# Crystals of space group P4/nmm compared by degree of spin polarisation near the Fermi level, maximum atomic spin moment and density of states near the Fermi level

The table lists the degree of spin polarisation near the Fermi level, maximum atomic spin moment and density of states near the Fermi level of 18 crystals of space group P4/nmm, calculated with PBEsol in VASP 6.6.1.

| crystal | degree of spin polarisation (%) | max. spin moment of an atom (μB) | DOS within 0.2 eV of the Fermi level (states/eV per atom) |
|---|---|---|---|
| SmAsSe | 89 | 5.2 | 2.76 |
| SmCoAsF | 86 | 5.4 | 2.44 |
| SmClO | 100 | 5.0 | 2.38 |
| NdFeAsO | 82 | 2.8 | 1.94 |
| NdClO | 100 | 2.9 | 1.89 |
| CoRu | 13 | 1.2 | 1.32 |
| MnFe | 48 | 2.1 | 1.32 |
| CeMnSbO | 47 | 2.2 | 1.31 |
| GdNiSi | 13 | 6.9 | 0.81 |
| RbMnP | 51 | 1.7 | 0.81 |
| FeCo | 25 | 2.4 | 0.80 |
| MnCuAs | 19 | 3.0 | 0.68 |
| MnInGe | 12 | 2.3 | 0.58 |
| LaCrBiO | 30 | 2.7 | 0.53 |
| MnAlPb | 16 | 2.4 | 0.49 |
| Ti2Cu3 | 6 | 0.2 | 0.48 |
| ThCo2As2 | 6 | 0.7 | 0.42 |
| LaCrAsO | 25 | 2.2 | 0.37 |

Averaged over the 3 crystals that contain samarium, the degree of spin polarisation near the Fermi level is 92 %, compared with 33 % for the rest. In most of the table, where the degree of spin polarisation near the Fermi level is higher, the density of states near the Fermi level is higher as well.

The tendency does not hold for LaCrBiO and CoRu. The degree of spin polarisation near the Fermi level of LaCrBiO, 30 %, is higher than that of CoRu, 13 %, but its density of states near the Fermi level, 0.53 states/eV per atom, is lower than the 1.32 states/eV per atom of CoRu. The tendency is also broken by LaCrAsO and MnInGe. Although the degree of spin polarisation near the Fermi level of LaCrAsO is higher, at 25 % against 12 %, its density of states near the Fermi level of 0.37 states/eV per atom is lower than the 0.58 states/eV per atom of MnInGe.